**Crystals that contain strontium: calculated band gap and volume per atom**

This screening covered 12 crystals that contain strontium. Their band gap and volume per atom were computed with AM05 in SIESTA and are collected in the table. Unlike the other columns, the mean atomic mass comes from the formula alone, not from the calculations.

```
crystal,structure,mean atomic mass (u),band gap (eV),volume per atom (Å³)
BaSrZr2O6,P4/mmm,50.3,3.1,14.415
SrCuO2,P4/mmm,45.8,0.0,13.088
SrTaO3,cubic perovskite,63.3,0.0,13.003
Sr2HfSnO6,I4/m,56.8,3.9,13.523
BaSrTi2O6,P4/mmm,41.7,1.8,12.264
BaSrHf2O6,P4/mmm,67.8,3.6,14.098
SrMg2Sb2,P-3m1,76.0,1.1,30.137
Sr2ZrTiO6,I4/m,41.0,2.6,12.846
SrAg5,P6/mmm,104.5,0.0,21.125
Sr2ZrTiO6,P4/mmm,41.0,1.8,13.122
SrH2,fluorite,29.9,0.6,16.650
Sr2TiNbO6,P4/mmm,41.2,0.0,12.492
```

The band gap climbs without a break along BaSrTi2O6 1.8 eV, BaSrZr2O6 3.1 eV, BaSrHf2O6 3.6 eV, where one element is replaced by the one below it in the periodic table. Knowing the volume per atom of a crystal in this set tells us little about its band gap. With almost equal volume per atom, 12.264 Å³ for BaSrTi2O6 and 12.492 Å³ for Sr2TiNbO6, the two crystals still differ clearly in band gap: 1.8 eV and 0.0 eV.